Crystals of space group P3m1: elastic constant C33 and mean nearest-neighbour distance

We report here the elastic constant C33 and mean nearest-neighbour distance of 11 crystals of space group P3m1, each calculated with PET-MAD-S 1.6 in UPET 0.3.1.

```
crystal      C33 (GPa)  mean nearest-neighbour distance (Å)
ZnCdTe2          80.50                                2.697
AlInAs2         131.16                                2.502
ScAlIn4As5N     126.25                                2.446
GaInAsP         145.88                                2.438
Nb4P3C          302.63                                2.437
Si3Ge           189.54                                2.371
Ta2Nb3VN6       731.84                                2.194
TaWMoN3         557.46                                2.168
InB2P3           51.64                                2.059
ScGa5N6         336.44                                1.960
AlBAsN           99.69                                1.889
```

Within this set, the elastic constant C33 shows no evident dependence on the mean nearest-neighbour distance. ZnCdTe2 shows the largest mean nearest-neighbour distance in the set, 2.697 Å, and AlBAsN the smallest, 1.889 Å.

Some of these crystals exist only on paper, and calculations of this kind cannot tell whether all of them can be made.